For 8 crystals of three elements, the Fermi velocity and density of states near the Fermi level were calculated with PW91 in GPAW. The results are listed in the table below. Before these calculations, the structures had been relaxed with a different method, PBEsol. Unlike the calculated properties, the mean atomic mass requires nothing beyond the formula.

```
crystal	structure	mean Fermi velocity (×10⁵ m/s)	DOS within 0.2 eV of the Fermi level (states/eV per atom)	mean atomic mass (u)
MgBC	P-6m2	11.74	0.2	16
MgSiAs2	R-3m	6.43	0.4	51
CuBiSe2	R3m	4.17	0.4	108
TiNbGe2	Cmmm	4.12	0.5	72
NbZn2Fe	P4/mmm	4.21	0.5	70
TiVGe2	Cmmm	3.17	0.7	61
VWC2	Pmm2	2.99	0.7	65
MnFeNi	P3m1	2.83	1.3	56
```

Sorted by density of states near the Fermi level, the crystals fall roughly into the reverse order by Fermi velocity. A higher density of states near the Fermi level usually comes with a lower Fermi velocity. NbZn2Fe and CuBiSe2 run against this tendency. Although the density of states near the Fermi level of NbZn2Fe is higher, 0.5 states/eV per atom as against 0.4 states/eV per atom, its Fermi velocity (4.21 ×10⁵ m/s) is higher than that of CuBiSe2 (4.17 ×10⁵ m/s). The Fermi velocity ranges from 2.83 ×10⁵ m/s for MnFeNi to 11.74 ×10⁵ m/s for MgBC.